## Grüneisen parameter and formation energy of crystals that contain potassium

For 11 crystals that contain potassium, the Grüneisen parameter and formation energy were computed at the PET-OMAD-S level in UPET and are listed here.

```
crystal       structure  Grüneisen parameter at 300 K  formation energy (eV/atom)
KBi2        cubic Laves                         1.986                       −0.33
KCu2Se2          I4/mmm                         1.622                       −0.54
K2IBr            P4/mmm                         1.596                       −1.70
K2S        antifluorite                         1.568                       −1.09
KCdSb            P4/nmm                         1.513                       −0.40
KZnSb            P4/nmm                         1.503                       −0.35
KHgAs          P6_3/mmc                         1.500                       −0.36
KYTe2              R-3m                         1.437                       −1.40
K4Li4TeS3          I4mm                         1.315                       −1.19
K4ZnP2             R-3m                         1.238                       −0.38
RbKTe      half-Heusler                         1.224                       −0.99
```

The Grüneisen parameter ranged from 1.224 for RbKTe to 1.986 for KBi2. Sorting the crystals by Grüneisen parameter did not bring the formation energy into any clear order.